Data on films with (100) faces: density of states near the Fermi level and work function

For each of 11 films with (100) faces, the table gives the density of states near the Fermi level and work function as calculated with HSE06 in the unnamed code. Before these calculations, the crystal structures were relaxed with r2SCAN.

```
crystal        crystal structure    film  DOS within 0.2 eV of the Fermi level (states/eV per atom)  work function (eV)
Ta8Pt(100)                I4/mmm   4.8 Å                                                      0.741               3.685
Sc5GeTe4(100)               I4/m   4.6 Å                                                      0.385               3.487
Hf2In5(100)               P4/mbm  15.3 Å                                                      0.538               3.820
ZrCoBC(100)               P4/nmm  10.1 Å                                                      0.256               4.319
Hf2TaSi2(100)             P4/mbm  10.2 Å                                                      0.500               3.949
LaMg2Zn2(100)             I4/mmm   8.6 Å                                                      0.619               3.256
Ba2IrO4(100)              I4/mmm  10.0 Å                                                      0.305               3.511
YScSb(100)                P4/nmm   8.6 Å                                                      0.827               3.522
Ta2Ni3(100)               P4/nmm   9.4 Å                                                      0.539               4.219
Hf2Si(100)                I4/mcm   9.8 Å                                                      0.482               2.800
TaMoO4(100)                 Cmmm   6.9 Å                                                      0.380               4.124
```

The work function ranges from 2.800 eV for Hf2Si(100) to 4.319 eV for ZrCoBC(100). Judged from this table, density of states near the Fermi level and work function are not related in any obvious manner. The mean work function is 3.994 eV for the 4 crystals that contain tantalum and 3.531 eV for the remainder.